### Data brief: effective electron mass and effective hole mass of crystals of 6 elements

Using VASP, PBEsol calculations were carried out for 14 crystals of 6 elements. The table holds their calculated effective electron mass and effective hole mass. Calculations of this kind left open whether all these crystals can be made. Several of them are known only as computed structures.

\begin{tabular}{lrr}
\hline
crystal & electron mass (mₑ) & hole mass (mₑ) \\
\hline
NaCa2LiSi2H2O8 (P1) & 0.47 & 2.0 \\
CuAg2Se2C3SN3 (Cm) & 0.50 & 0.6 \\
Rb2ZnCdH4I6O2 (P1) & 0.31 & 0.8 \\
Mg6Cd2Hg2TeSeS8 (Pm) & 0.16 & 0.3 \\
Li4TaNbVBiO12 (R3) & 1.75 & 2.1 \\
Li4H8I2BrClO4 (Pm) & 0.36 & 0.9 \\
CsKAgBiI4Br2 (I-4m2) & 0.22 & 0.3 \\
CsKAgBiI2Br4 (I-4m2) & 0.25 & 0.3 \\
Li4H8IBr2ClO4 (Pm) & 0.38 & 1.1 \\
CuAg2SeC3S2N3 (Cm) & 0.52 & 0.6 \\
Ba2ZrHf2TiPb2O12 (Fmmm) & 0.78 & 0.5 \\
CsRbPb2IBr2Cl3 (Pmm2) & 0.24 & 0.2 \\
Na6Mn2AsPC2O14 (Pm) & 0.56 & 3.1 \\
Al2GaInSb2AsP (Cm) & 0.08 & 0.1 \\
\hline
\end{tabular}

Where the effective hole mass was larger, the effective electron mass was usually larger too. An exception appeared between Li4H8IBr2ClO4 and Ba2ZrHf2TiPb2O12. The effective hole mass was 1.1 mₑ for Li4H8IBr2ClO4 and 0.5 mₑ for Ba2ZrHf2TiPb2O12, but the effective electron mass was 0.38 mₑ and 0.78 mₑ, so the effective electron mass of Li4H8IBr2ClO4 was smaller. Of all entries, Li4TaNbVBiO12 gave the largest effective electron mass (1.75 mₑ) and Al2GaInSb2AsP the smallest (0.08 mₑ).